## Computed electron affinity, ionisation energy and minimum direct gap for films that contain oxygen

Below are electron affinity, ionisation energy and minimum direct gap for 10 films that contain oxygen. All numbers come from our own HISS calculations in the unnamed plane-wave code. We take structures that were relaxed beforehand with HSE06, not with the method of these calculations.

| crystal | crystal structure | film | electron affinity (eV) | ionisation energy (eV) | minimum direct gap (eV) |
|---|---|---|---|---|---|
| CaMoO4(101) | I4_1/a | 4.7 Å | 2.12 | 9.0 | 6.9 |
| MgTiO3(11-20) | R3c | 5.1 Å | 2.53 | 8.4 | 5.8 |
| Ca2Ge3O8(110) | C2/m | 10.3 Å | 2.61 | 8.4 | 5.8 |
| ZnMoO4(110) | P2/c | 3.6 Å | 3.71 | 9.4 | 5.7 |
| TiZnO3(10-11) | R-3 | 8.4 Å | 3.04 | 8.4 | 5.3 |
| Ti3Pb2O8(110) | C2/m | 10.6 Å | 2.28 | 6.6 | 4.7 |
| Ga2O3(100) | Pbcn | 3.7 Å | 3.77 | 8.2 | 4.6 |
| AlAgO2(10-10) | P6_3/mmc | 7.5 Å | 3.06 | 6.2 | 4.4 |
| Pb3O4(100) | Pbam | 6.8 Å | 3.99 | 7.2 | 3.4 |
| In2O3(11-20) | R-3c | 11.0 Å | 5.32 | 8.2 | 2.9 |

- The table shows the electron affinity mostly running against the minimum direct gap: larger minimum direct gap, smaller electron affinity.
- Not every pair follows the pattern. For Ca2Ge3O8(110) and Ti3Pb2O8(110), the minimum direct gaps are 5.8 eV and 4.7 eV, so Ca2Ge3O8(110) has the larger minimum direct gap, yet the electron affinities are 2.61 eV and 2.28 eV, and the electron affinity of Ca2Ge3O8(110) is the larger one.
- The electron affinity spans from 2.12 eV for CaMoO4(101) to 5.32 eV for In2O3(11-20).